Calculated band gap, ionisation energy and electron affinity for films that contain chlorine

For 9 films that contain chlorine I calculated the band gap, ionisation energy and electron affinity with PBEsol, using VASP 6.6.1, and collected the results below. Before these calculations, the structures had been relaxed with PBE.

```
crystal	crystal structure	film	band gap (eV)	ionisation energy (eV)	electron affinity (eV)
TiBrCl(100)	P4/nmm	11.5 Å	0.39	4.371	3.985
Cs2BrCl(10-10)	R-3m	7.4 Å	3.70	5.068	1.365
CsTlBrCl(110)	P4mm	6.9 Å	3.59	5.271	1.680
CsCl(110)	rock salt	17.5 Å	4.18	5.478	1.302
CuAgCl2(11-20)	P3m1	5.9 Å	1.51	5.636	4.121
AgCl(001)	rock salt	8.4 Å	1.04	5.640	4.603
Cs2TeCl6(111)	Fm-3m	6.2 Å	2.83	6.131	3.305
KClO3(100)	Pnma	13.8 Å	5.33	6.527	1.202
LaCl3(10-10)	P6_3/m	13.2 Å	3.74	7.682	3.947
```

Crystals with a larger band gap mostly have a smaller electron affinity, though not in every case. Compare LaCl3(10-10) and CsTlBrCl(110): LaCl3(10-10) has a band gap of 3.74 eV and CsTlBrCl(110) one of 3.59 eV, so LaCl3(10-10) has the larger band gap. Its electron affinity is larger, though: 3.947 eV for LaCl3(10-10), 1.680 eV for CsTlBrCl(110). 4 of the crystals contain caesium. Their electron affinity averages 1.913 eV, while the others come to 3.572 eV.